# Calculated volume per atom, band gap and Young's modulus for crystals that contain lead

Listed below are 7 crystals that contain lead with their volume per atom, band gap and Young's modulus, all calculated in CP2K with revPBE+D3(BJ).

```
crystal            structure  volume per atom (Å³)  band gap (eV)  Young's modulus (GPa)
Si3Ge2PbC2              P3m1                17.249          0.000                 123.80
BaCa2PbO              P4/mmm                26.615          0.000                  80.53
Ba2CaPbO              P4/mmm                30.195          0.000                  67.91
CsPbBr3     cubic perovskite                42.396          1.597                  24.87
RbPbBr3     cubic perovskite                41.668          1.546                  23.73
TlPbBr3     cubic perovskite                40.206          1.434                  23.12
KPbBr3      cubic perovskite                41.173          1.507                  23.05
```

Down one group of the periodic table, the band gap rises at every step: KPbBr3 1.507 eV, RbPbBr3 1.546 eV, CsPbBr3 1.597 eV. Where the band gap is larger, the volume per atom is usually larger as well. For the 4 crystals that contain bromine, the mean band gap comes to 1.521 eV. For the others it comes to 0.000 eV.